### Point defects in crystals that contain ruthenium, with calculated maximum shift of a host atom, density of states near the Fermi level and outward shift of the neighbours

For 11 point defects in crystals that contain ruthenium, the maximum shift of a host atom, density of states near the Fermi level and outward shift of the neighbours were calculated with r2SCAN, using the unnamed plane-wave code. The results are given in the following table.

| crystal | crystal structure | defect | max. shift of a host atom (Å) | DOS within 0.4 eV of the Fermi level (states/eV per atom) | mean outward shift of neighbours (Å) |
|---|---|---|---|---|---|
| RuBi6O12 | R-3 | Bi vacancy, cell of 37 atoms | 0.61 | 0.2 | 0.248 |
| Al2RuB6 | R-3m | B vacancy, cell of 35 atoms | 0.65 | 0.2 | 0.077 |
| Al7AgPt5Ru2 | R3m | Pt vacancy (site 5 of 5), cell of 44 atoms | 1.71 | 0.4 | 0.038 |
| Al4Co2CuRu | I4/mmm | Ru vacancy, cell of 31 atoms | 0.03 | 0.4 | 0.000 |
| Ru | hcp | Ru vacancy, cell of 35 atoms | 0.03 | 0.8 | -0.002 |
| Ni3RuSi8 | Pm-3m | Si vacancy, cell of 23 atoms | 0.05 | 0.3 | -0.002 |
| BaCuRuAs2 | I-4m2 | Ru-on-Cu antisite, cell of 25 atoms | 0.05 | 0.6 | -0.019 |
| Al3NiRu | I4mm | Ru vacancy, cell of 24 atoms | 0.17 | 0.3 | -0.032 |
| Sc3AuRu2 | P4/mmm | Sc vacancy (13-fold site), cell of 23 atoms | 0.15 | 0.5 | -0.038 |
| Nb3Ru | P4/mmm | Ru vacancy, cell of 31 atoms | 0.05 | 0.7 | -0.047 |
| Al4RhRu3 | Im-3m | Al vacancy, cell of 31 atoms | 0.08 | 0.7 | -0.051 |

Among these crystals the outward shift of the neighbours is largest for the Bi vacancy in RuBi6O12 (0.248 Å) and smallest for the Al vacancy in Al4RhRu3 (-0.051 Å). As a tendency, the crystals whose outward shift of the neighbours is larger show a lower density of states near the Fermi level. Compared with the Sc vacancy in Sc3AuRu2, the Ru vacancy in Ru has a larger outward shift of the neighbours, -0.002 Å against -0.038 Å. Its density of states near the Fermi level, however, is higher: 0.8 states/eV per atom against 0.5 states/eV per atom. Likewise, the Pt vacancy in Al7AgPt5Ru2 has the larger outward shift of the neighbours when compared with the Si vacancy in Ni3RuSi8, with 0.038 Å against -0.002 Å. Its density of states near the Fermi level is nevertheless higher: 0.4 states/eV per atom for the Pt vacancy in Al7AgPt5Ru2 and 0.3 states/eV per atom for the Si vacancy in Ni3RuSi8.